We calculate the elastic constant C12, maximum zone-centre phonon frequency without LO shift, density and elastic constant C13 of 10 crystals that contain carbon with PET-OMat-S, using UPET, and collect the results below.

| crystal | structure | C12 (GPa) | max. phonon at Γ, no LO shift (cm⁻¹) | density (g/cm³) | C13 (GPa) |
|---|---|---|---|---|---|
| TaNbWC3 | P3m1 | 204.2 | 634 | 12.4 | 246 |
| Ti3Ta5C4 | P3m1 | 239.4 | 653 | 11.2 | 113 |
| TaNbC2 | R-3m | 173.7 | 654 | 10.9 | 209 |
| TaSiC | P3_212 | 318.3 | 508 | 10.0 | 149 |
| ZrTi2WC4 | R-3m | 139.9 | 714 | 8.0 | 153 |
| Mg2Ni4RhRuC2 | I4/mmm | 150.2 | 779 | 7.2 | 101 |
| TiMoCN | R3m | 171.4 | 661 | 7.0 | 183 |
| Cd3Ge3B2C2 | P-6m2 | 95.0 | 637 | 6.3 | 48 |
| CeBC | I4mm | 64.3 | 1343 | 5.7 | 7 |
| Ti6NbCrC4 | P-6m2 | 154.9 | 679 | 5.3 | 110 |

The elastic constant C12 ranges from 64.3 GPa for CeBC up to 318.3 GPa for TaSiC. A higher density usually goes with a higher elastic constant C12 in this set. TaNbWC3 and TaSiC go the other way. TaNbWC3 has the higher density, 12.4 g/cm³ against 10.0 g/cm³, and still its elastic constant C12 is lower, 204.2 GPa against 318.3 GPa. Splitting the table, the 4 crystals that contain tantalum give a mean elastic constant C12 of 233.9 GPa, the remaining ones 129.3 GPa.